### Maximum zone-centre phonon frequency without LO shift, volume per atom, density and minimum optical phonon frequency in crystals of space group Amm2

We calculated the maximum zone-centre phonon frequency without LO shift, volume per atom, density and minimum optical phonon frequency of 14 crystals of space group Amm2. The method was GFN1-xTB. The program was tblite. The results are collected in the table below.

```
crystal,"max. phonon at Γ, no LO shift (cm⁻¹)",volume per atom (Å³),density (g/cm³),min. optical phonon at Γ (cm⁻¹)
Ge4Sn3Pb,219.3,29.1,6.1,22.9
Ga4SbAs3,224.2,25.3,5.1,27.9
Ga3AlAs4,317.1,23.4,4.8,42.8
In4AsP3,330.8,26.9,4.8,29.0
Al4BiP3,345.3,24.9,3.4,-53.0
Al4AsP3,384.5,21.4,2.7,68.9
Al4SbAs2P,394.0,22.4,3.8,-47.2
Ge7C,400.5,22.4,4.8,-109.5
ZrTi7N4,407.7,12.4,5.4,-125.4
Si5Sn,482.9,23.4,3.1,48.6
B4AsP3,761.9,12.3,3.6,157.4
B4BiP3,780.5,13.8,5.2,94.9
AlB5As6,945.4,18.1,4.0,-252.2
GaB5P2N4,1312.3,12.1,2.8,-310.4
```

Which crystal has the largest volume per atom? The answer is Ge4Sn3Pb, with 29.1 Å³. The smallest volume per atom is found for GaB5P2N4, with 12.1 Å³. The maximum zone-centre phonon frequency without LO shift and the volume per atom tend to move in opposite directions. Where the maximum zone-centre phonon frequency without LO shift is higher, the volume per atom is usually smaller. A few crystals may not follow this.

Take Si5Sn and Al4AsP3 as a counterexample. Their maximum zone-centre phonon frequency without LO shift values are 482.9 cm⁻¹ and 384.5 cm⁻¹. Their volume per atom values are 23.4 Å³ and 21.4 Å³. So Si5Sn has the higher maximum zone-centre phonon frequency without LO shift, but its volume per atom is larger. Let us compare averages. The 4 crystals that contain boron have a mean volume per atom of 14.1 Å³. The rest have a mean volume per atom of 23.2 Å³. A similar maximum zone-centre phonon frequency without LO shift does not mean a similar volume per atom. Ge7C has 400.5 cm⁻¹ and ZrTi7N4 has 407.7 cm⁻¹. Yet their volume per atom values are 22.4 Å³ and 12.4 Å³.

Here is a simple rule for reading this table. Each negative frequency is really an imaginary one. Imaginary frequencies tell us that the structure is unstable in this form.